**Defect formation energy, maximum shift of a host atom and maximum atomic spin moment of point defects in crystals that contain phosphorus**

We calculated the defect formation energy, maximum shift of a host atom and maximum atomic spin moment of 8 point defects in crystals that contain phosphorus with r2SCAN, using VASP, and the results are collected in the following table.

```
crystal       crystal structure                                                   defect  defect formation energy (eV)  max. shift of a host atom (Å)  max. spin moment of an atom (μB)
SiP                           –  Si-on-P antisite (site 3 of 3), sheet, cell of 36 atoms                           2.2                          0.120                              0.23
Al4As3P                   P-43m                             Al vacancy, cell of 31 atoms                           4.8                          0.170                              0.31
Al2AsP                      R3m      Al vacancy (next to 1 As and 3 P), cell of 27 atoms                           5.2                          0.185                              0.30
AlPS4                       I-4                       Al-on-P antisite, cell of 30 atoms                           0.5                          0.399                              0.28
Al5AsP4                    Imm2                P vacancy (site 1 of 2), cell of 29 atoms                           4.8                          0.400                              0.06
Al5B2P7                    Imm2                P vacancy (next to 2 B), cell of 27 atoms                           4.2                          0.501                              0.16
Al2Ga2SbAs2P               Fmm2                              P vacancy, cell of 31 atoms                           3.8                          0.501                              0.05
K4ZnP2                     R-3m                             Zn vacancy, cell of 27 atoms                           2.1                          1.737                              0.00
```

The maximum atomic spin moment is largest for the Al vacancy in Al4As3P (0.31 μB) and smallest for the Zn vacancy in K4ZnP2 (0.00 μB). The data indicate an inverse tendency: where the maximum atomic spin moment is larger, the maximum shift of a host atom is mostly smaller. Not all crystals follow this pattern. The maximum atomic spin moment is larger for the Al vacancy in Al2AsP (0.30 μB) than for the Si-on-P antisite in SiP (0.23 μB), whereas the maximum shift of a host atom of the Al vacancy in Al2AsP (0.185 Å) is larger than that of the Si-on-P antisite in SiP (0.120 Å). The defects considered are in the neutral charge state. Their energies are given for atoms exchanged with the pure elements.